Calculated density of states near the Fermi level and substitution energy of point defects in crystals that contain sulfur

For this exercise we took 13 point defects in crystals that contain sulfur and calculated their density of states near the Fermi level and substitution energy with PBEsol, using GPAW. The results are in the table.

| crystal | crystal structure | defect | DOS within 0.4 eV of the Fermi level (states/eV per atom) | substitution energy (eV) |
|---|---|---|---|---|
| Cu2GeS3 | Imm2 | Cd-doped, cell of 30 atoms | 0.14 | 0.068 |
| Hg2TeS | R3m | Bi-doped, cell of 28 atoms | 0.17 | 1.130 |
| Zr2CS | P6_3/mmc | Se-doped, cell of 32 atoms | 0.22 | 0.809 |
| HfSnTe2S2 | Imma | Bi-doped, cell of 24 atoms | 0.23 | 0.873 |
| PtTeS | P3m1 | Bi-doped, cell of 27 atoms | 0.27 | -0.032 |
| CuPtAsS2 | Cmc2_1 | Ni-doped, cell of 30 atoms | 0.29 | 0.550 |
| NbS2 | – | Bi-doped, sheet, cell of 36 atoms | 0.40 | 3.609 |
| TaS2 | – | P-doped, sheet, cell of 36 atoms | 0.44 | 1.554 |
| YS | rock salt | Te-doped, cell of 32 atoms | 0.45 | 2.216 |
| Rh3Pb2S2 | R-3m | P-doped, cell of 28 atoms | 0.47 | 0.434 |
| Co2NiS4 | spinel | In-doped, cell of 28 atoms | 0.50 | 0.898 |
| Ti2CuS4 | spinel | Ga-doped, cell of 28 atoms | 0.54 | 0.053 |
| NiS2 | Pa-3 | Co-doped, cell of 24 atoms | 0.72 | -0.409 |

The substitution energy was highest for Bi-doped NbS2 at 3.609 eV and lowest for Co-doped NiS2 at -0.409 eV. In this set of crystals, the density of states near the Fermi level told us little about the substitution energy. We saw no clear pattern between them. All defects were treated as neutral, and their energies were given for atoms exchanged with the pure elements.